# Elastic constant C33, band gap, elastic constant C44 and Poisson's ratio of crystals of space group P4/mmm that contain oxygen

The table below lists the elastic constant C33, band gap, elastic constant C44 and Poisson's ratio of 12 crystals of space group P4/mmm that contain oxygen. I calculated all values with PBEsol in the unnamed code.

| crystal | C33 (GPa) | band gap (eV) | C44 (GPa) | Poisson's ratio |
|---|---|---|---|---|
| BaNaNb2O6 | 388 | 0.00 | 84 | 0.27 |
| CaCuO2 | 191 | 0.00 | 39 | 0.28 |
| Y2Sc2O | 153 | 0.00 | 61 | 0.24 |
| La2TiRuO6 | 433 | 0.00 | 10 | 0.39 |
| Ba2GaSbO6 | 205 | 0.00 | 103 | 0.23 |
| Sr6SiGeO2 | 109 | 0.00 | 39 | 0.19 |
| Ca6SiGeO2 | 137 | 0.00 | 53 | 0.17 |
| Ba6SiGeO2 | 85 | 0.00 | 25 | 0.24 |
| Ca3HgO4 | 207 | 0.17 | 58 | 0.28 |
| Mg2ZnCdO4 | 251 | 0.18 | 87 | 0.29 |
| Sr2ScNbO6 | 305 | 0.83 | 65 | 0.27 |
| Ti2SnPbO6 | 319 | 1.20 | 95 | 0.29 |

The Poisson's ratio ranges from 0.17 for Ca6SiGeO2 up to 0.39 for La2TiRuO6. A higher elastic constant C33 tends to come with a higher Poisson's ratio here, although the pattern is not strict. There are exceptions, such as BaNaNb2O6 and Mg2ZnCdO4: BaNaNb2O6 has the higher elastic constant C33 (388 GPa against 251 GPa), yet its Poisson's ratio is lower (0.27 against 0.29). If I take only the 3 crystals that contain germanium, the mean Poisson's ratio is 0.20. Without them it is 0.28.